Table of density and net spin moment per atom for crystals of space group C2/m

Below are calculated values of density and net spin moment per atom for 10 crystals of space group C2/m. All calculations used PBEsol in the unnamed code.

| crystal | density (g/cm³) | net moment per atom (μB) |
|---|---|---|
| LiFeS2 | 3.8 | 0.000 |
| BaMoP2O8 | 4.1 | 0.167 |
| NbV3S8 | 4.2 | 0.236 |
| Mg5Cu2O7 | 4.6 | 0.087 |
| NbV3O8 | 5.1 | 0.332 |
| NbV3Se8 | 6.4 | 0.302 |
| FeNi7 | 9.2 | 0.871 |
| Co6Ru | 10.0 | 1.148 |
| Ni2Ag3 | 10.4 | 0.090 |
| Mn2NiIr | 12.6 | 0.000 |

The net spin moment per atom is not monotonic down the group in the series NbV3O8 0.332 μB, NbV3S8 0.236 μB, NbV3Se8 0.302 μB. For these crystals, the density is not a useful indicator of the net spin moment per atom.